## Crystals of space group Cm compared by minimum direct gaps

Using GPAW with HSE06@PBE, we calculated the minimum direct gaps of 12 crystals of space group Cm. Here are the numbers. We took structures that had already been relaxed with PBEsol. The mean atomic mass is not a calculated result. It follows directly from the formula.

| crystal | mean atomic mass (u) | minimum direct gap (eV) |
|---|---|---|
| Al3InN4 | 31.47 | 3.48 |
| Ge4Sn2Te3Se3 | 95.64 | 0.46 |
| Zn6TeSe3S2 | 68.41 | 2.07 |
| GaIn3As2P2 | 78.25 | 0.87 |
| Al4Ga3As5P2 | 53.83 | 2.37 |
| AlGa4BN6 | 33.39 | 3.83 |
| Ga3InAs2P2 | 66.97 | 1.51 |
| K2IBrO6 | 38.10 | 3.41 |
| MgCd2Te2Se | 97.22 | 1.83 |
| Si11Sn | 35.64 | 0.86 |
| GeB12C2 | 15.09 | 3.31 |
| Zn3HgSe4 | 89.08 | 1.48 |

For the minimum direct gap, the range runs from 0.46 eV for Ge4Sn2Te3Se3 up to 3.83 eV for AlGa4BN6. As a rule of thumb for this table, the higher the mean atomic mass, the smaller the minimum direct gap, although the trend is not strict.

For Zn6TeSe3S2 against Si11Sn it works the other way: the higher mean atomic mass belongs to Zn6TeSe3S2 (68.41 u against 35.64 u), but the minimum direct gap of Zn6TeSe3S2 is larger (2.07 eV against 0.86 eV). MgCd2Te2Se is another exception: its mean atomic mass is higher than that of GaIn3As2P2 (97.22 u against 78.25 u), yet its minimum direct gap is larger (1.83 eV against 0.87 eV).